The table below lists the change in volume per atom, maximum gap near the Fermi level and distance to the site's neighbours of 12 point defects in crystals that contain tellurium, calculated with HSE06 in the unnamed code.

| crystal | crystal structure | defect | change in volume (%) | max. gap near the Fermi level (eV) | mean distance to neighbours (Å) |
|---|---|---|---|---|---|
| BeTe | zinc blende | 6.25% S | −2.54 | 2.6 | 2.18 |
| ZnCu2SiTe4 | I-42m | S-doped, cell of 32 atoms | −2.22 | 1.1 | 2.35 |
| AlCdBiTe | R3m | P-doped, cell of 28 atoms | −2.25 | 0.6 | 2.47 |
| MgTe | R3m | Se-doped, cell of 42 atoms | −1.17 | 3.3 | 2.62 |
| Ga2Te3 | I4_1md | Sb-doped, cell of 30 atoms | −0.07 | 0.9 | 2.64 |
| GaHgSbTe | R3m | 12.5% Se | −0.75 | 0.2 | 2.68 |
| GaInCuAgTe4 | I-4 | 20% Hg | 0.57 | 1.0 | 2.80 |
| AlAgTe2 | I-42d | Hg-doped, cell of 32 atoms | 0.98 | 1.9 | 2.81 |
| ZnTe | zinc blende | Zr-doped, cell of 32 atoms | 1.90 | 1.3 | 2.85 |
| VAg3Te4 | P-43m | Na-doped, cell of 32 atoms | 3.52 | 1.3 | 2.96 |
| MgZn6Te2Se5 | R3m | Sb-doped, cell of 42 atoms | 0.69 | 0.7 | 2.99 |
| Sr5TeSe4 | I4/m | S-doped, cell of 40 atoms | −0.53 | 2.9 | 3.11 |

For the crystals considered here, the distance to the site's neighbours and the maximum gap near the Fermi level vary largely independently of each other. In distance to the site's neighbours, Se-doped MgTe and Sb-doped Ga2Te3 are almost equal, at 2.62 Å and 2.64 Å. In maximum gap near the Fermi level, by contrast, they differ distinctly, at 3.3 eV and 0.9 eV.